## Crystals that contain arsenic: density and mean nearest-neighbour distance

The table lists the density and mean nearest-neighbour distance of 7 crystals that contain arsenic, calculated with LDA in GPAW 26.7.0. Only the mean atomic mass is not a calculated value. It is derived from the formula.

```
crystal            density (g/cm³)  mean nearest-neighbour distance (Å)  mean atomic mass (u)
GaAlAs2 (I-42d)               4.58                                 2.44                    62
Al2In2As3P (Cm)               4.66                                 2.46                    67
Ga2AsP (Ima2)                 4.81                                 2.38                    61
BeGeAs2 (R3m)                 5.01                                 2.28                    58
AlIn3As4 (Cm)                 5.38                                 2.52                    84
AlIn2Sb2As (Imm2)             5.45                                 2.58                    96
Sc2SbAs (P4/mmm)              5.54                                 2.78                    72
```

At the two ends of the density range are Sc2SbAs, with 5.54 g/cm³, and GaAlAs2, with 4.58 g/cm³. Sorting by density roughly sorts by mean nearest-neighbour distance too: a higher density mostly goes with a larger mean nearest-neighbour distance. Compare BeGeAs2 and GaAlAs2: the density of BeGeAs2 is higher (5.01 g/cm³ against 4.58 g/cm³), while its mean nearest-neighbour distance of 2.28 Å is smaller than the 2.44 Å of GaAlAs2.